### Volume per atom and density of crystals of space group P-3m1

The table below lists the volume per atom and density of 10 crystals of space group P-3m1, calculated with PBE+D3(BJ) in Quantum ESPRESSO 7.5.

```
crystal	volume per atom (Å³)	density (g/cm³)
BiTe	33.48	8.347
KAgBr2	28.63	4.448
Sb3TeSe2	28.04	6.424
Al2SeS	22.94	2.986
In2S3	22.43	4.824
AlBSb2	21.86	5.343
AlBAs2	17.39	4.480
AlB2P3	15.14	2.587
AlBP2	15.00	2.760
AlBN2	12.28	2.224
```

Among these crystals, BiTe has the highest density, at 8.347 g/cm³, and AlBN2 the lowest, at 2.224 g/cm³. In general, the density tends to be higher where the volume per atom is larger, though not in every case. KAgBr2 goes against this trend. Its volume per atom is larger than that of AlBSb2, 28.63 Å³ against 21.86 Å³. Yet its density is lower, 4.448 g/cm³ against 5.343 g/cm³. Mean atomic mass divided by volume per atom gives the density. For mass in u and volume in Å³, a factor of 1.6605 yields g/cm³.